This table gives calculated values of the distance to the site's neighbours and change in volume per atom for 12 point defects in crystals that contain oxygen. All values come from PBE calculations run in VASP 6.6.1.

| crystal | crystal structure | defect | mean distance to neighbours (Å) | change in volume (%) |
|---|---|---|---|---|
| BaTaO3 | cubic perovskite | Ca-doped, cell of 40 atoms | 2.866 | -0.93 |
| Ba2Ti6O13 | C2/m | 7.69% Cl | 2.506 | 6.89 |
| TaAlO4 | Pbcn | 3.12% Cl | 2.360 | 2.10 |
| TiSnPb2O6 | P4mm | Bi-doped, cell of 40 atoms | 2.202 | 2.17 |
| RuBiO3 | R3c | 8.33% P | 2.198 | 7.09 |
| NaCuO2 | C2/m | 16.7% F | 2.038 | 1.06 |
| MgZnO2 | R3m | Fe-doped, +3% biaxial strain in the (0001) plane, cell of 28 atoms | 2.013 | 0.11 |
| Ba2CaIrO6 | Fm-3m | Sb-doped, cell of 40 atoms | 2.010 | 0.90 |
| ReWO6 | Fm-3m | Ta-doped, cell of 32 atoms | 1.965 | 0.90 |
| WO3 | ReO3 type | 4.17% N | 1.932 | 0.56 |
| BaTiO3 | Amm2 | 16.7% Ni | 1.924 | -1.55 |
| Mg2ZnCdO4 | P4mm | Al-doped, cell of 32 atoms | 1.917 | 2.46 |

With 7.09 %, the change in volume per atom of RuBiO3 with 8.33% P is the largest in this table. The change in volume per atom of BaTiO3 with 16.7% Ni, -1.55 %, is the smallest. The distance to the site's neighbours does not follow the change in volume per atom in any clear way here.